Crystals that contain mercury compared by Poisson's ratio, shear modulus and bulk modulus

Using SevenNet and SevenNet-l3i5, the Poisson's ratio, shear modulus and bulk modulus were calculated for 17 crystals that contain mercury, as listed in the table below.

| crystal | structure | Poisson's ratio | shear modulus (GPa) | bulk modulus (GPa) |
|---|---|---|---|---|
| CuAgHgI4 | P222 | 0.302 | 5.86 | 12.9 |
| GaHgSbS | R3m | 0.298 | 16.44 | 35.2 |
| MgZnHg3Te5 | Cm | 0.334 | 13.29 | 35.7 |
| ZnCdHgTe3 | Imm2 | 0.331 | 14.07 | 37.0 |
| BaSrHgP2 | Cmc2_1 | 0.286 | 19.31 | 38.6 |
| Mg2Hg3Se5 | Imm2 | 0.351 | 13.79 | 41.7 |
| MgHg3Se2S2 | R3m | 0.357 | 14.19 | 45.0 |
| Zn3HgTe3S | Pmm2 | 0.328 | 17.71 | 45.7 |
| MgHgS2 | R3m | 0.355 | 15.26 | 47.5 |
| Hg7SeS6 | R3m | 0.373 | 13.33 | 48.1 |
| Lu4MgHgS8 | F-43m | 0.338 | 23.83 | 65.4 |
| Cd2HgO3 | Cm | 0.416 | 14.64 | 82.0 |
| Cd2HgF6 | P-3m1 | 0.387 | 22.55 | 92.3 |
| MgZn2Cd2HgO6 | Cm | 0.387 | 24.95 | 101.9 |
| MgZn4HgO6 | Cm | 0.379 | 30.06 | 114.7 |
| Al2CuHgO4 | P-6m2 | 0.340 | 48.33 | 134.4 |
| HgGeO3 | R32 | 0.418 | 24.47 | 140.6 |

Of all the crystals listed, HgGeO3 comes out with the highest Poisson's ratio (0.418), while BaSrHgP2 has the lowest (0.286). The Poisson's ratio mostly rises along with the bulk modulus. Lu4MgHgS8 and MgHg3Se2S2 go against this: Lu4MgHgS8 has a bulk modulus of 65.4 GPa and MgHg3Se2S2 one of 45.0 GPa, but the Poisson's ratio is 0.338 for Lu4MgHgS8 and 0.357 for MgHg3Se2S2, so that of Lu4MgHgS8 is lower. The same break in the trend shows up for Al2CuHgO4 and Hg7SeS6. Although Al2CuHgO4 has the higher bulk modulus of the two (134.4 GPa versus 48.1 GPa), its Poisson's ratio (0.340) is lower than that of Hg7SeS6 (0.373). Averaged over the 5 crystals that contain oxygen, the Poisson's ratio is 0.388. For the rest it is 0.337.